**Volume per atom, maximum zone-centre phonon frequency without LO shift and density of crystals of two elements**

These are calculated values, not measured ones: volume per atom, maximum zone-centre phonon frequency without LO shift and density for 12 crystals of two elements, computed with PBE+rVV10L using VASP.

```
crystal               volume per atom (Å³)  max. phonon at Γ, no LO shift (cm⁻¹)  density (g/cm³)
Mg2Ge (antifluorite)                  22.0                                   249              3.1
Si5Sn (P3m1)                          22.6                                   479              3.2
Mg2Sn (antifluorite)                  26.2                                   211              3.5
SiGe (zinc blende)                    21.9                                   402              3.8
CoSi2 (fluorite)                      12.7                                   336              5.0
ZrSe2 (CdI2 type)                     25.6                                   243              5.4
AlCu (P4/mmm)                         13.5                                   255              5.6
SnO (P4/nmm)                          17.9                                   444              6.3
LaZn (CsCl type)                      26.1                                   118              6.5
WO3 (ReO3 type)                       14.0                                   569              6.9
HfSe2 (CdI2 type)                     25.4                                   215              7.3
La3Pb (Cu3Au type)                    32.3                                   103              8.0
```

The extremes of the maximum zone-centre phonon frequency without LO shift are WO3 at 569 cm⁻¹ and La3Pb at 103 cm⁻¹. The maximum zone-centre phonon frequency without LO shift and the volume per atom tend to move in opposite directions in this table.

The trend breaks for Si5Sn and AlCu. Although Si5Sn has the higher maximum zone-centre phonon frequency without LO shift of the two (479 cm⁻¹ and 255 cm⁻¹), its volume per atom is larger, at 22.6 Å³ against 13.5 Å³. A further exception is SnO compared with CoSi2. Its maximum zone-centre phonon frequency without LO shift is higher (444 cm⁻¹ vs. 336 cm⁻¹), while its volume per atom is larger (17.9 Å³ vs. 12.7 Å³).